### Results for crystals that contain germanium: density, maximum atomic spin moment and volume per atom

For 7 crystals that contain germanium, the table gives the density, maximum atomic spin moment and volume per atom as calculated with HISS. The calculations were run in the unnamed code. The mean atomic mass follows from the formula of each crystal, so it is known before any calculation is run.

| crystal | density (g/cm³) | max. spin moment of an atom (μB) | volume per atom (Å³) | mean atomic mass (u) |
|---|---|---|---|---|
| FeAg2GeSe4 (Pmn2_1) | 5.4 | 3.6 | 25.149 | 82.51 |
| Mn3Cd2Re3Ge4 (Cmmm) | 9.5 | 4.2 | 17.966 | 103.23 |
| MnCd2Re5Ge4 (Cmmm) | 11.7 | 4.3 | 17.804 | 125.11 |
| FeCoRuGe (R-3m) | 9.5 | 3.5 | 12.565 | 72.12 |
| FeCoRuGe (F-43m) | 9.6 | 3.4 | 12.524 | 72.12 |
| FeCoRuGe (P3m1) | 9.6 | 3.5 | 12.450 | 72.12 |
| FeCo2Ge (Heusler) | 8.8 | 3.4 | 11.574 | 61.59 |

Across most of the table, the crystals with a larger maximum atomic spin moment are also the ones with a higher mean atomic mass.